Table contents: surface energy and work function of 13 films with (010) faces, from PBE calculations performed with CP2K.

| crystal | crystal structure | film | surface energy (J/m²) | work function (eV) |
|---|---|---|---|---|
| TiNbO4(010) | Cmmm | 10.2 Å | 0.499 | 4.4 |
| HfTiSi4(010) | Amm2 | 5.4 Å | 2.054 | 4.6 |
| PdTeSe(010) | C2/m | 5.9 Å | 0.545 | 4.9 |
| BaNi2As2(010) | C2/m | 8.4 Å | 0.620 | 3.8 |
| NbMo5(010) | Cmmm | 4.5 Å | 2.615 | 4.1 |
| Ta2AsP(010) | Imm2 | 8.5 Å | 2.606 | 4.8 |
| TiMo2(010) | Fmmm | 6.9 Å | 2.486 | 4.7 |
| TaMo(010) | Cmmm | 9.3 Å | 2.536 | 4.7 |
| NbW2Mo2(010) | Cm | 9.0 Å | 2.888 | 4.5 |
| TaW2CN2(010) | Amm2 | 4.4 Å | 2.765 | 4.5 |
| YCoC2(010) | Amm2 | 6.8 Å | 2.359 | 4.1 |
| Nb2AsP(010) | Imm2 | 6.9 Å | 2.348 | 4.7 |
| HfNbAl6(010) | C2/m | 9.7 Å | 1.902 | 4.4 |

The highest surface energy is found for NbW2Mo2(010), the lowest surface energy for TiNbO4(010). Within this table, surface energy does not follow work function in any evident way. For the subset of 4 crystals that contain molybdenum, the mean surface energy is 2.631 J/m². For the remaining crystals it is 1.744 J/m².